Films that contain oxygen compared by minimum direct gap, mean nearest-neighbour distance, electron affinity and surface energy

Below you'll find minimum direct gap, mean nearest-neighbour distance, electron affinity and surface energy for 7 films that contain oxygen. These are calculated values (PBE, run in the unnamed code).

```
crystal         crystal structure    film  minimum direct gap (eV)  mean nearest-neighbour distance (Å)  electron affinity (eV)  surface energy (J/m²)
ScAl2InO6(001)             P2_1/c   7.7 Å                    1.387                                 1.85                    4.59                    1.2
HfGeO4(001)                I4_1/a   8.0 Å                    3.697                                 1.85                    4.02                    0.9
LiTaO3(11-20)                 R3c   5.2 Å                    3.911                                 1.87                    2.42                    0.9
Sn3PbO8(010)                 Cmmm  10.4 Å                    0.316                                 2.07                    6.92                    0.8
HfTiO4(001)                  P2/c   7.6 Å                    2.477                                 1.91                    4.00                    1.3
ZrSO(100)                  P4/nmm  19.9 Å                    1.090                                 2.34                    4.76                    0.7
Y2Si2O7(110)                 C2/m  10.8 Å                    4.222                                 1.75                    2.08                    0.9
```

Broadly, the crystals with a larger minimum direct gap are the ones with a smaller electron affinity, though there are exceptions. HfGeO4(001) and HfTiO4(001) go against it. The minimum direct gap of HfGeO4(001) is larger than that of HfTiO4(001) (3.697 eV and 2.477 eV), but the electron affinity of HfGeO4(001) is larger: 4.02 eV compared with 4.00 eV. Y2Si2O7(110) has the largest minimum direct gap in the table (4.222 eV), and Sn3PbO8(010) has the smallest minimum direct gap (0.316 eV).